# Calculated mean nearest-neighbour distance, work function and density of states near the Fermi level of films with (100) faces

The 9 films with (100) faces in the following table are characterised by their mean nearest-neighbour distance, work function and density of states near the Fermi level, each value being the result of a calculation with PBE in SIESTA.

```
crystal         crystal structure                    film  mean nearest-neighbour distance (Å)  work function (eV)  DOS within 0.2 eV of the Fermi level (states/eV per atom)
Ba4Sr(100)                   I4/m                  10.8 Å                                 4.09                 0.7                                                      0.861
RbHg2(100)                   Imma                  10.6 Å                                 3.24                 1.8                                                      0.478
BaAl4(100)                      –  9 Å, Al at the surface                                 2.87                 3.1                                                      0.511
Ti2Ga3Si3(100)                  –  8 Å, Si at the surface                                 2.63                 4.2                                                      0.467
BaNiCuAs2(100)              I-4m2                   8.4 Å                                 2.56                 3.7                                                      0.749
TaWMo(100)                   Fmm2                   4.7 Å                                 2.55                 3.3                                                      1.465
TaNbSe8(100)                 P422                   6.0 Å                                 2.54                 4.6                                                      0.504
W3Mo2(100)                   C2/m                   3.5 Å                                 2.49                 3.7                                                      0.859
TaVN2(100)                   Imm2                   7.1 Å                                 2.06                 3.9                                                      0.693
```

- Of the crystals listed, Ba4Sr(100) has the largest mean nearest-neighbour distance, 4.09 Å, and TaVN2(100) the smallest, at 2.06 Å.
- The mean nearest-neighbour distance broadly moves against the work function, so that crystals whose work function is larger tend to have a mean nearest-neighbour distance that is smaller.
- A departure from this tendency is seen for Ti2Ga3Si3(100) and W3Mo2(100). Of the two, Ti2Ga3Si3(100) has the larger work function, 4.2 eV compared with 3.7 eV, whereas its mean nearest-neighbour distance, 2.63 Å, is larger than the 2.49 Å of W3Mo2(100).